**Exercise: effective electron mass and minimum direct gap across crystals of three elements**

In this exercise we work with 9 crystals of three elements, whose effective electron mass and minimum direct gap were computed at the PBE+D4 level in CP2K 2026.2. These values were computed on structures relaxed beforehand with PBE. Keep in mind that the mean atomic mass follows from the formula alone.

```
crystal                    electron mass (mₑ)  minimum direct gap (eV)  mean atomic mass (u)
LaAlO3 (cubic perovskite)               0.442                      3.5                    43
Cs4Br3Cl (Cmmm)                         0.328                      4.3                   101
K5AgS3 (P-62m)                          0.315                      1.2                    44
Cd3Br4F2 (I4/mmm)                       0.258                      1.7                    77
InCu7O4 (C2/m)                          0.209                      0.6                    52
AlGa5N6 (R3)                            0.188                      2.1                    38
Zn4CdS5 (I-4m2)                         0.157                      1.7                    53
Zn7CdTe8 (R3m)                          0.075                      0.9                    99
Ga3As2P (Imm2)                          0.035                      0.5                    65
```

Minimum direct gap and effective electron mass tend to move together here, a larger minimum direct gap mostly coming with a larger effective electron mass. Compare AlGa5N6 with K5AgS3. With 2.1 eV against 1.2 eV, AlGa5N6 has the larger minimum direct gap, and still its effective electron mass is smaller: 0.188 mₑ against 0.315 mₑ. Reading down the column, Cs4Br3Cl has the largest minimum direct gap, 4.3 eV, and Ga3As2P the smallest, 0.5 eV.